## Crystals that contain silicon: refractive index and minimum direct gap

We run LDA calculations in Quantum ESPRESSO on 9 crystals that contain silicon and collect their refractive index and minimum direct gap in the table below. The structures we start from come out of an earlier relaxation with PBEsol, not with the method used here. One column is not a calculated result: the mean atomic mass, which we read off the formula.

\begin{tabular}{lrrrr}
\hline
crystal & structure & long-wavelength refractive index & minimum direct gap (eV) & mean atomic mass (u) \\
\hline
SiGeO4 & Cmmm & 1.976 & 3.04 & 27.45 \\
Si3N4 & Fd-3m & 2.296 & 3.30 & 20.04 \\
Si5GeN8 & F-43m & 2.337 & 3.45 & 23.22 \\
Si3N4 & I-43d & 2.168 & 4.09 & 20.04 \\
Si3N4 & P6\_3/m & 2.071 & 4.31 & 20.04 \\
Si2N2O & Cmc2\_1 & 1.842 & 4.87 & 20.04 \\
SiO2 & P3\_221 & 1.580 & 5.90 & 20.03 \\
Cs2SiF6 & Fm-3m & 1.440 & 7.02 & 45.32 \\
Rb2SiF6 & Fm-3m & 1.404 & 7.03 & 34.78 \\
\hline
\end{tabular}

Minimum direct gap and refractive index tend to pull in opposite directions here: a larger minimum direct gap usually comes with a lower refractive index. Take Si5GeN8 and SiGeO4. The minimum direct gap of Si5GeN8 is larger, 3.45 eV against 3.04 eV, but its refractive index, 2.337, is higher than that of SiGeO4, 1.976.

Rb2SiF6 has the largest minimum direct gap in the table, 7.03 eV, and SiGeO4 has the smallest, 3.04 eV. We get a mean minimum direct gap of 4.00 eV for the 5 crystals that contain nitrogen and 5.75 eV for all the others.